# Results for crystals of two elements: bulk modulus, longitudinal speed of sound, Poisson's ratio and shear modulus

Below are 8 crystals of two elements with their bulk modulus, longitudinal speed of sound, Poisson's ratio and shear modulus, as calculated in MACE 0.3.16 with MACE-MPA-0.

```
crystal	structure	bulk modulus (GPa)	longitudinal speed of sound (km/s)	Poisson's ratio	shear modulus (GPa)
MgCd	R-3m	35	3.15	0.361	10.8
CaSn3	Cu3Au type	42	3.30	0.315	17.8
ThRh	Cmcm	116	3.61	0.384	29.1
BaAl2	cubic Laves	34	4.26	0.152	30.5
HfIr	P4/mmm	176	3.61	0.395	39.7
PtSb2	Pa-3	93	3.88	0.283	47.1
Pt3Si2	Cmcm	208	4.57	0.362	63.1
NbC	WC type	339	7.77	0.389	81.5
```

On the whole, the longitudinal speed of sound and the shear modulus go up together: a higher longitudinal speed of sound tends to come with a higher shear modulus. BaAl2 and HfIr do not follow this. The longitudinal speed of sound of BaAl2 is higher (4.26 km/s versus 3.61 km/s), but its shear modulus of 30.5 GPa is lower than the 39.7 GPa of HfIr.